**Computed density of states near the Fermi level and Fermi velocity for a set of crystals that contain arsenic**

Calculated values of density of states near the Fermi level and Fermi velocity are reported here for 15 crystals that contain arsenic. They were obtained with Elk 10.4.9 at the LDA level. Structural relaxation had been carried out with PBEsol before the present calculations.

```
crystal             DOS within 0.2 eV of the Fermi level (states/eV per atom)  mean Fermi velocity (×10⁵ m/s)
TaAs2 (I4/mmm)                                                          0.441                           9.043
InSbAsP (Pmm2)                                                          0.303                           7.352
Ag3As (Cu3Au type)                                                      0.303                           9.602
GaInAsN (Pmm2)                                                          0.242                           5.196
VAs (NiAs type)                                                         0.664                           2.183
AlBBiAs (P3m1)                                                          0.375                           8.722
GaAs (NiAs type)                                                        0.431                           8.620
InAs (rock salt)                                                        0.569                           8.499
GaAs (rock salt)                                                        0.552                           9.690
Li3As (Cu3Au type)                                                      0.461                           4.755
NbAs (rock salt)                                                        0.869                           5.470
Al2AsP (R-3m)                                                           0.322                           7.167
Cu3As (Cu3Au type)                                                      0.288                           9.217
NiAs (NiAs type)                                                        0.556                           5.772
AlBSbAs (P3m1)                                                          0.263                           5.266
```

We find no consistent trend linking the density of states near the Fermi level to the Fermi velocity among the entries listed. Across the table, the density of states near the Fermi level is highest for NbAs (0.869 states/eV per atom) and lowest for GaInAsN (0.242 states/eV per atom).

Calculations of this kind do not show whether all of these crystals can be made, and some of them exist only on paper.